**Fermi velocities of crystals of two elements**

For 11 crystals of two elements, the Fermi velocities were calculated with revPBE in GPAW and are given in the table. Relaxation of the crystal structures had been carried out with PBEsol in advance. The mean atomic mass column follows directly from the formula, not from the calculations.

| crystal | mean Fermi velocity (×10⁵ m/s) | mean atomic mass (u) |
|---|---|---|
| NiB (Cmcm) | 4.79 | 35 |
| NiCu (R-3m) | 3.57 | 61 |
| NiAg3 (P4/mmm) | 5.47 | 96 |
| AlRu (CsCl type) | 5.64 | 64 |
| InBi (P4/nmm) | 6.73 | 162 |
| LuS (rock salt) | 9.52 | 104 |
| Ru3Si (Fm-3m) | 2.43 | 83 |
| VPt3 (Cu3Au type) | 2.66 | 159 |
| NbCu (R-3m) | 5.36 | 78 |
| MgRh (CsCl type) | 6.02 | 64 |
| IrRu (Cmmm) | 4.82 | 147 |

The Fermi velocity ranges from 2.43 ×10⁵ m/s for Ru3Si to 9.52 ×10⁵ m/s for LuS. The mean atomic mass and the Fermi velocity do not appear to be related in any clear way here. A similar mean atomic mass does not imply a similar Fermi velocity: InBi and VPt3 have 162 u and 159 u but 6.73 ×10⁵ m/s and 2.66 ×10⁵ m/s.